We calculated the distance to the site's neighbours and change in volume per atom of 7 point defects in crystals that contain zinc. The calculations used SevenNet-0 and were run in SevenNet 0.13.0.

```
crystal     crystal structure                                             defect  mean distance to neighbours (Å)  change in volume (%)
MgZn2HgS4                P3m1                         As-doped, cell of 32 atoms                             2.49                 0.973
ZnTe                    I-4m2  12.5% Cl, +1.2% biaxial strain in the (001) plane                             2.90                 0.152
ZnS                  wurtzite   25% Br, −0.5% biaxial strain in the (0001) plane                             2.61                 5.636
ZnCdHg2Te4               Pmm2                         Ga-doped, cell of 32 atoms                             2.72                −0.781
Zn3TeSeS                 P3m1                         Cl-doped, cell of 36 atoms                             2.71                 1.719
Zn6Te5Se                 P31m                                           16.7% In                             2.84                 4.519
Zn2CdS3                  P3m1                                           8.33% As                             2.48                 1.166
```

No clear link between the distance to the site's neighbours and the change in volume per atom appears in these results. Of the crystals in the table, 4 contain tellurium. They average 2.79 Å in distance to the site's neighbours. The remaining crystals average 2.53 Å. Of all crystals in the table, ZnTe with 12.5% Cl has the largest distance to the site's neighbours and Zn2CdS3 with 8.33% As the smallest.